The following table gives calculated values of volume per atom, bulk modulus, effective electron mass and shear modulus for 17 crystals that contain arsenic. All calculations used PBE and were run in the unnamed plane-wave code.

```
crystal,volume per atom (Å³),bulk modulus (GPa),electron mass (mₑ),shear modulus (GPa)
KNaTaAsO6 (F-43m),11.452,180.2,0.36,126.98
Al6AsP5 (P31m),21.288,79.9,0.33,44.23
Al4AsP3 (Amm2),21.503,78.6,0.31,45.12
Al2AsP (C2),22.138,74.7,0.32,43.27
Al3As2P (P3m1),22.587,72.0,0.33,42.14
Zn2Ge2AsP3 (C2),21.193,70.3,0.07,45.78
Al2Ga4As3P3 (Cm),22.207,70.3,0.17,43.89
AlGa2As2P (P3m1),22.680,68.3,0.06,43.34
La2AsClF2 (P4mm),20.718,66.3,0.25,27.97
Al5InSbAs3P2 (P1),24.439,64.6,0.14,36.05
Al4In4SbAs3P4 (R3m),25.705,60.3,0.07,33.28
Al6Sb3AsP2 (Cm),25.716,59.6,0.13,34.83
AlIn7As2P6 (C2),26.365,59.1,0.04,31.15
Ca4BiAsO (I4mm),25.285,46.6,0.25,33.22
Ba2Cd2BiAsF2 (P2_1/m),25.815,38.2,0.22,19.18
K2NaAlAsP (Ima2),26.907,22.7,0.18,15.25
K4ZnSbAs (R3m),40.679,13.6,0.23,6.27
```

At one end of the shear modulus range stands KNaTaAsO6 with 126.98 GPa. At the other end stands K4ZnSbAs with 6.27 GPa. A higher shear modulus mostly goes with a higher bulk modulus in this table. An exception: Al6Sb3AsP2 has a higher shear modulus than La2AsClF2 (34.83 GPa and 27.97 GPa), but the bulk modulus of Al6Sb3AsP2, 59.6 GPa, is lower than that of La2AsClF2, 66.3 GPa.

Whether every crystal in the list can be made is not decided by such calculations. Some of them are purely hypothetical.